Computed ionisation energy and electron affinity, films that contain antimony

The ionisation energy and electron affinity shown here were calculated for 16 films that contain antimony with GPAW at the PBE level. The crystal structures had been relaxed with PBEsol before these calculations.

| crystal | crystal structure | film | ionisation energy (eV) | electron affinity (eV) |
|---|---|---|---|---|
| VGe2Sb(11-20) | R3m | 3.6 Å | 4.690 | 4.376 |
| CaAlCuSb2(11-20) | P3m1 | 6.6 Å | 3.897 | 3.800 |
| AuSbTe2(11-20) | R3m | 4.2 Å | 3.669 | 3.514 |
| In4SbAsP2(010) | Cm | 4.3 Å | 5.020 | 3.373 |
| VSbO4(100) | I-4m2 | 3.9 Å | 6.779 | 4.335 |
| AlSb(110) | zinc blende | 19.6 Å | 4.820 | 4.196 |
| Al3Sb2As(11-20) | P3m1 | 6.4 Å | 4.893 | 4.816 |
| Sb4Te5Se(010) | C2/m | 8.5 Å | 4.532 | 3.914 |
| AlGa2Sb3(010) | Imm2 | 19.5 Å | 4.428 | 3.860 |
| Ca2SbCl(11-20) | P3m1 | 9.2 Å | 4.015 | 2.703 |
| Sb2O3(001) | Pccn | 8.1 Å | 5.382 | 3.322 |
| IrSbTe(100) | Pca2_1 | 6.4 Å | 4.807 | 4.357 |
| Al3SbAsP(010) | Cm | 4.1 Å | 5.384 | 3.546 |
| ScPdSb(110) | – | 9 Å, Sb at the surface | 3.793 | 3.716 |
| AlIn2Sb3(11-20) | P3m1 | 9.1 Å | 4.520 | 3.692 |
| Ga2InBiSb2(11-20) | P3m1 | 8.9 Å | 4.220 | 3.688 |

Knowing the ionisation energy of a crystal in this table says little about its electron affinity. No crystal in the table exceeds the electron affinity of Al3Sb2As(11-20), 4.816 eV, and none falls below that of Ca2SbCl(11-20), 2.703 eV.